## Computed band gap and formation energy for crystals of space group Pmn2_1

The following 9 crystals of space group Pmn2_1 are shown with band gap and formation energy. The calculations used PBE+D3(BJ) and were run in CP2K. The mean atomic mass is fixed by the formula. It is not an output of the calculations.

<table>
<tr><th>crystal</th><th>band gap (eV)</th><th>formation energy (eV/atom)</th><th>mean atomic mass (u)</th></tr>
<tr><td>InAuSbCl</td><td>0.0</td><td>-0.21</td><td>117.25</td></tr>
<tr><td>BaCaH4</td><td>2.4</td><td>-0.57</td><td>30.24</td></tr>
<tr><td>SrCaH4</td><td>3.0</td><td>-0.63</td><td>21.96</td></tr>
<tr><td>Sb2SeSI2</td><td>1.4</td><td>-0.50</td><td>101.39</td></tr>
<tr><td>AlHO2</td><td>6.0</td><td>-2.35</td><td>15.00</td></tr>
<tr><td>Bi2S2ICl</td><td>1.6</td><td>-0.68</td><td>107.40</td></tr>
<tr><td>InAuPCl</td><td>0.0</td><td>-0.21</td><td>94.55</td></tr>
<tr><td>Al2AsP</td><td>1.4</td><td>-0.53</td><td>39.96</td></tr>
<tr><td>In2PN</td><td>0.0</td><td>0.02</td><td>68.66</td></tr>
</table>

Crystals that contain hydrogen, 3 of them, have a mean band gap of 3.8 eV. The remaining ones have a mean of 0.7 eV. Crystals with a larger band gap mostly have a lower formation energy. Compare BaCaH4 and Bi2S2ICl. The band gap is larger for BaCaH4 (2.4 eV) than for Bi2S2ICl (1.6 eV). The formation energy is higher for BaCaH4 (-0.57 eV/atom) than for Bi2S2ICl (-0.68 eV/atom).